Computed maximum atomic spin moment and density of states near the Fermi level across point defects in crystals that contain nickel

Here we present maximum atomic spin moment and density of states near the Fermi level for 10 point defects in crystals that contain nickel, all calculated with PBEsol in VASP.

```
crystal     crystal structure                                             defect  max. spin moment of an atom (μB)  DOS within 0.4 eV of the Fermi level (states/eV per atom)
Ni5Pd2Pt               P4/mmm                                           12.5% Fe                               2.9                                                        1.4
MnNi                CsCl type                                           6.25% Pt                               3.5                                                        0.8
Al2CoNi3                 P4mm                       Co vacancy, cell of 23 atoms                               0.9                                                        0.9
Fe3Co4Ni5                Pmm2                                           12.5% Au                               2.8                                                        0.9
Ni                        fcc                   H interstitial, cell of 28 atoms                               0.6                                                        1.5
InNi3              Cu3Au type                         Sb-doped, cell of 32 atoms                               0.2                                                        1.1
Fe3Co2Ni7                Pmmm                                           7.14% Au                               2.8                                                        0.9
AlNi                CsCl type                         Ti-doped, cell of 32 atoms                               0.6                                                        0.5
FeNi3              Cu3Au type                         Mg-doped, cell of 32 atoms                               2.8                                                        0.9
TiNiBi2Se6                 R3  Ti-on-Bi antisite (site 2 of 2), cell of 30 atoms                               1.0                                                        0.5
```

No clear trend links the maximum atomic spin moment to the density of states near the Fermi level within this table.